## Calculated shear modulus, bulk modulus and formation energy of crystals of space group P31m

The following table holds calculated shear modulus, bulk modulus and formation energy for 19 crystals of space group P31m. We run all calculations with MACE-MPA-0 in MACE 0.3.16.

| crystal | shear modulus (GPa) | bulk modulus (GPa) | formation energy (eV/atom) |
|---|---|---|---|
| Mg3Si2GeSb6 | 6 | 36.56 | 0.0336 |
| Cd2BiAsTe6 | 6 | 23.52 | −0.1073 |
| Mg3Si2GeAs6 | 13 | 43.02 | −0.1762 |
| Mg3Hg3Se5S | 15 | 44.02 | −0.7320 |
| Zn6Cd6TeSe2S9 | 20 | 52.93 | −0.6697 |
| NaLi2Ga3Se3S3 | 20 | 46.32 | −0.7821 |
| ZnBe3Cd2Te3Se3 | 26 | 55.35 | −0.5323 |
| Zn5CuO6 | 32 | 125.88 | −1.3746 |
| TiW3Si2C6 | 36 | 161.02 | 0.1698 |
| Zr2HfSi3C6 | 40 | 161.66 | 0.0080 |
| Ga6P5N | 41 | 74.66 | −0.3644 |
| GeSn6C5 | 43 | 109.44 | 0.7038 |
| Si9Ge2Sn | 46 | 82.13 | 0.0413 |
| ScGa3In2N6 | 54 | 112.69 | −0.4742 |
| Sc3Al3Ga5BN12 | 55 | 155.82 | −0.9799 |
| Fe3Co3NiPd2 | 65 | 166.33 | 0.0661 |
| Ti5SiC6 | 83 | 174.73 | −0.3971 |
| Hf3W2MoC3N3 | 89 | 222.48 | −0.5525 |
| AlGa5N6 | 103 | 158.46 | −0.6904 |

Across the table, formation energy and bulk modulus vary without a clear pattern between them. At the top of the range for formation energy stands GeSn6C5 with 0.7038 eV/atom. At the bottom stands Zn5CuO6 with −1.3746 eV/atom.